This table covers 9 crystals that contain niobium. For each one it gives the bulk modulus and Poisson's ratio. We calculated these with MACE-MPA-0, using MACE 0.3.16.

| crystal | structure | bulk modulus (GPa) | Poisson's ratio |
|---|---|---|---|
| K2TaNbO6 | P4/mmm | 167.03 | 0.2355 |
| TaNbMo2P4 | Amm2 | 219.78 | 0.2553 |
| TaNbC2 | C2/m | 359.21 | 0.2657 |
| LuHf2NbO8 | Cmm2 | 188.92 | 0.2958 |
| Lu2TaNbSi4O16 | P-4m2 | 203.24 | 0.2999 |
| Ti2Nb3N5 | R-3m | 293.17 | 0.3190 |
| TaNb3Ga4O16 | C2 | 177.75 | 0.3322 |
| NbAlCoPt | Pmmm | 198.48 | 0.3443 |
| HfNbO4 | P4/mmm | 272.88 | 0.3472 |

The highest bulk modulus belongs to TaNbC2, with 359.21 GPa. The lowest bulk modulus belongs to K2TaNbO6, with 167.03 GPa. The Poisson's ratio does not tell us much about the bulk modulus in this table. There is no clear pattern. Taking only the 5 crystals that contain oxygen, the mean bulk modulus is 201.96 GPa. Taking all the others, it is 267.66 GPa.